The table below lists the transverse speed of sound, elastic constant C11, elastic constant C33 and mean nearest-neighbour distance of 10 crystals that contain europium, calculated with MACE-MPA-0 in MACE.

| crystal | transverse speed of sound (km/s) | C11 (GPa) | C33 (GPa) | mean nearest-neighbour distance (Å) |
|---|---|---|---|---|
| EuTlSeS (R3m) | 1.427 | 56.5 | 32 | 2.99 |
| EuAl2GaAs (P3m1) | 1.634 | 75.5 | 60 | 2.67 |
| EuZnS2 (R-3m) | 1.649 | 89.7 | 104 | 2.70 |
| NaEuGa6 (P4/mmm) | 1.916 | 62.2 | 57 | 3.02 |
| Eu2TeS (P4/mmm) | 2.058 | 74.7 | 104 | 3.12 |
| LaEuO3 (P3m1) | 2.257 | 168.4 | 122 | 2.40 |
| EuZn2AsP (P3m1) | 2.294 | 118.1 | 98 | 2.61 |
| EuHfSO2 (P4/mmm) | 2.615 | 275.5 | 118 | 2.33 |
| Eu2Al3In (R-3m) | 2.716 | 102.5 | 99 | 3.08 |
| EuTiSO2 (P4/mmm) | 3.510 | 276.1 | 215 | 2.23 |

A tendency can be observed for the elastic constant C11 to be higher in crystals whose elastic constant C33 is higher, though not without exceptions. Compared with EuZn2AsP, Eu2TeS has the higher elastic constant C33 (104 GPa against 98 GPa) and nevertheless the lower elastic constant C11 (74.7 GPa against 118.1 GPa), contrary to the tendency. The elastic constant C33 ranges from 32 GPa for EuTlSeS to 215 GPa for EuTiSO2. The 3 crystals that contain oxygen have a mean elastic constant C33 of 152 GPa, against 79 GPa for the remaining crystals.